Computed maximum atomic spin moment and change in volume per atom for a set of point defects in crystals that contain nitrogen

The maximum atomic spin moment and change in volume per atom in this table belong to 10 point defects in crystals that contain nitrogen and result from calculations with PBE in VASP.

| crystal | crystal structure | defect | max. spin moment of an atom (μB) | change in volume (%) |
|---|---|---|---|---|
| Si2GeN4 | I-42d | 25% In | 0.17 | 10.8 |
| ScAlN2 | Cm | 16.7% Sr | 0.27 | 4.0 |
| AlGaIn2N4 | I-4 | Cd-doped, cell of 32 atoms | 0.13 | 2.4 |
| ScAl3N4 | Cm | Ca-doped, cell of 32 atoms | 0.36 | 1.6 |
| AlN | P6_3/mmc | C-doped, cell of 32 atoms | 0.23 | 1.3 |
| BaSi6N8 | Imm2 | 6.25% C | 0.28 | 1.2 |
| Ge2SiN4 | I-42d | C-doped, cell of 28 atoms | 0.36 | 1.1 |
| GaAlN2 | P3m1 | 5.56% C | 0.25 | 1.0 |
| NbWCN | P3m1 | 16.7% Ti | 0.37 | -0.6 |
| Hf2Ti2C3N | R-3m | Mn-doped, cell of 32 atoms | 2.17 | -0.9 |

Sort the table by change in volume per atom, and the maximum atomic spin moment mostly decreases along it. Ca-doped ScAl3N4 and GaAlN2 with 5.56% C go against the tendency. The change in volume per atom of Ca-doped ScAl3N4 is larger (1.6 %, compared with 1.0 %), and still its maximum atomic spin moment is larger: 0.36 μB compared with 0.25 μB. ScAlN2 with 16.7% Sr and C-doped AlN also break the trend: ScAlN2 with 16.7% Sr has the larger change in volume per atom (4.0 % against 1.3 %), yet its maximum atomic spin moment is larger (0.27 μB against 0.23 μB). The change in volume per atom is largest for Si2GeN4 with 25% In, at 10.8 %, and smallest for Mn-doped Hf2Ti2C3N, at -0.9 %.